Results for crystals that contain arsenic: mean nearest-neighbour distance, band gap and density

This table holds calculated mean nearest-neighbour distance, band gap and density for 14 crystals that contain arsenic, obtained with PBE+D2 in Quantum ESPRESSO.

```
crystal        structure  mean nearest-neighbour distance (Å)  band gap (eV)  density (g/cm³)
Ni2SbAs            P-6m2                                 2.47          0.000             8.34
CdSnAs2             R-3m                                 2.80          0.000             7.22
GaIn2Sb2As          Imm2                                 2.59          0.000             5.75
CdSnAs2            I-42d                                 2.61          0.000             5.73
LiAsSe2           P4/mmm                                 2.64          0.000             5.13
GaIn2AsP2           Imm2                                 2.42          0.685             5.05
Al2SbAs              R3m                                 2.50          0.534             4.09
Al3SbAs2            P3m1                                 2.48          0.728             3.99
KSr2AsI2           P-6m2                                 3.31          0.989             3.94
AlAs            wurtzite                                 2.44          1.703             3.76
Al3As2N             P3m1                                 2.17          0.000             3.73
KSr2AsBr2          P-6m2                                 3.20          0.625             3.61
Al4As3P            P-43m                                 2.40          1.296             3.45
LiMgAs      half-Heusler                                 2.65          1.333             3.06
```

Where the band gap was larger, the density was usually lower. A counterexample was GaIn2AsP2 compared with Al3As2N. Its band gap of 0.685 eV exceeded the 0.000 eV of Al3As2N, but its density of 5.05 g/cm³ was higher than the 3.73 g/cm³ of Al3As2N.